Results for crystals of space group R-3: net spin moments per atom

For 6 crystals of space group R-3, the net spin moments per atom were calculated with LDA, using SIESTA, and are collected in the table. The mean atomic mass is not a calculated result. It follows directly from the chemical formula.

```
crystal  net moment per atom (μB)  mean atomic mass (u)
Li8VO6                       0.07                  13.5
MnNiO3                       0.20                  32.3
MnCoO3                       0.01                  32.4
MnGeO3                       1.00                  35.1
Cr2S3                        0.00                  40.0
MnSnO3                       0.99                  44.3
```

Of the listed crystals, MnGeO3 has the largest net spin moment per atom, at 1.00 μB, and Cr2S3 the smallest, at 0.00 μB. Across the table, the mean atomic mass shows no clear dependence on the net spin moment per atom.